### Electron affinity and surface energy of films with (11-20) faces that contain sulfur from calculation

This table gives the electron affinity and surface energy of 9 films with (11-20) faces that contain sulfur. Every value was computed with PBEsol using VASP.

```
crystal            crystal structure   film  electron affinity (eV)  surface energy (J/m²)
ZnBeS2(11-20)                    R3m  5.4 Å                   4.009                   0.58
CsLuS2(11-20)               P6_3/mmc  5.9 Å                   1.985                   0.65
LiInS2(11-20)                    R3m  3.8 Å                   3.396                   0.26
Mg3Te2S(11-20)                  P3m1  4.4 Å                   3.140                   0.30
SnPb4Se3S2(11-20)               R-3m  8.5 Å                   3.605                   0.35
Zn3HgS4(11-20)                  P3m1  3.9 Å                   3.646                   0.30
MgCdS2(11-20)                   P3m1  4.1 Å                   3.544                   0.44
Mg2TeS(11-20)                   P3m1  6.4 Å                   3.143                   0.40
ZnHgS2(11-20)                    R3m  4.0 Å                   4.004                   0.25
```

Here, surface energy and electron affinity show no consistent connection. At 4.009 eV, the electron affinity of ZnBeS2(11-20) is the largest listed. CsLuS2(11-20) sits at the other end with 1.985 eV.